## Maximum gap near the Fermi level, change in volume per atom and distance to the site's neighbours of selenium-doped crystals

This table lists the maximum gap near the Fermi level, change in volume per atom and distance to the site's neighbours of 12 selenium-doped crystals, calculated with PBEsol in VASP 6.6.1.

| crystal | crystal structure | defect | max. gap near the Fermi level (eV) | change in volume (%) | mean distance to neighbours (Å) |
|---|---|---|---|---|---|
| SrClF | P4/nmm | Se-doped, cell of 24 atoms | 4.03 | 1.66 | 3.2727 |
| RbKIBr | P4/mmm | Se-doped, cell of 32 atoms | 3.21 | -1.07 | 3.3904 |
| Li3TaO4 | C2/c | Se-doped, cell of 32 atoms | 2.60 | 9.08 | 2.4010 |
| Pb2CBr2O3 | P4/mbm | Se-doped, cell of 32 atoms | 2.14 | -0.66 | 3.4728 |
| BaLa2PdO5 | P4/mbm | Se-doped, cell of 36 atoms | 2.06 | 3.97 | 2.2898 |
| GaAl3N4 | P-43m | Se-doped, cell of 32 atoms | 1.95 | 5.13 | 2.3453 |
| NaInS2 | R-3m | Se-doped, cell of 28 atoms | 1.71 | 1.06 | 2.8206 |
| NaAgBr2 | R-3m | Se-doped, cell of 28 atoms | 1.68 | -0.50 | 2.7982 |
| Si2GeN4 | Pm | Se-doped, cell of 28 atoms | 1.57 | 5.32 | 2.2841 |
| SnS2 | Fd-3m | Se-doped, cell of 24 atoms | 0.91 | 0.91 | 2.6879 |
| Cs2AgAuCl6 | I4/mmm | Se-doped, cell of 30 atoms | 0.75 | 0.75 | 2.4406 |
| Al4SbAs2P | Pmm2 | Se-doped, cell of 32 atoms | 0.51 | 0.54 | 2.5561 |

As a tendency, the distance to the site's neighbours is smaller for crystals whose change in volume per atom is larger. The tendency does not hold for Se-doped SrClF and Se-doped Al4SbAs2P. Although the change in volume per atom of Se-doped SrClF is larger (1.66 % compared with 0.54 %), its distance to the site's neighbours, 3.2727 Å, is larger than that of Se-doped Al4SbAs2P, 2.5561 Å. Of the crystals listed, Se-doped Li3TaO4 has the largest change in volume per atom (9.08 %) and Se-doped RbKIBr the smallest (-1.07 %).